Using PBEsol in the unnamed code, we calculated the bulk modulus and elastic constant C44 of 10 crystals that contain indium, and the results are listed below.

\begin{tabular}{lrrr}
\hline
crystal & structure & bulk modulus (GPa) & C44 (GPa) \\
\hline
YIn4N5 & I4/mmm & 172.3 & 119.25 \\
Al3InO6 & R3 & 213.5 & 104.23 \\
NaInRe2O8 & I-4 & 22.4 & 2.29 \\
AlIn4As2P3 & R3m & 65.0 & 27.29 \\
GaInSb2 & R-3m & 60.0 & 34.35 \\
InNi2Cu & I4/mmm & 165.9 & 93.26 \\
Sc2InN3 & P4/mmm & 199.7 & 138.54 \\
GaInO3 & P6\_3/mmc & 186.4 & 92.64 \\
La2GaInO6 & R3 & 135.9 & 37.60 \\
Ga5InAs6 & P3m1 & 64.3 & 30.66 \\
\hline
\end{tabular}

A higher bulk modulus mostly comes with a higher elastic constant C44 in this table, though not in every case. Exceptions exist. Take AlIn4As2P3: its bulk modulus, 65.0 GPa, is higher than that of GaInSb2, 60.0 GPa. Yet its elastic constant C44, 27.29 GPa, is lower than that of GaInSb2, 34.35 GPa. For elastic constant C44, the extremes are Sc2InN3 (138.54 GPa), with the highest value, and NaInRe2O8 (2.29 GPa), with the lowest value.